**Survey of formation energy and band gap in crystals that contain chlorine**

This table brings together the formation energy and band gap of 9 crystals that contain chlorine. The numbers come from calculations with rev-vdW-DF2 in Quantum ESPRESSO.

| crystal | structure | formation energy (eV/atom) | band gap (eV) |
|---|---|---|---|
| AuBNCl | P3m1 | 0.6380 | 0.0 |
| CdGePCl | P3m1 | -0.0488 | 0.0 |
| CdSnPCl | P3m1 | -0.2149 | 0.0 |
| CdPbPCl | P3m1 | -0.2154 | 0.0 |
| Al2PCl | P3m1 | -0.3579 | 0.6 |
| Ru2Br3Cl3 | Amm2 | -0.6204 | 0.0 |
| ICl3F12 | Cm | -0.9414 | 1.4 |
| TiMoCl4 | P2/m | -1.1900 | 0.0 |
| ZrHfBrCl5 | Cm | -1.8568 | 0.0 |

The formation energy does not follow the band gap in any obvious way here. The highest formation energy belongs to AuBNCl and the lowest formation energy to ZrHfBrCl5, with 0.6380 eV/atom and -1.8568 eV/atom respectively. A clean group trend shows up in CdGePCl -0.0488 eV/atom, CdSnPCl -0.2149 eV/atom, CdPbPCl -0.2154 eV/atom. As one element moves down its group, the formation energy goes down each time.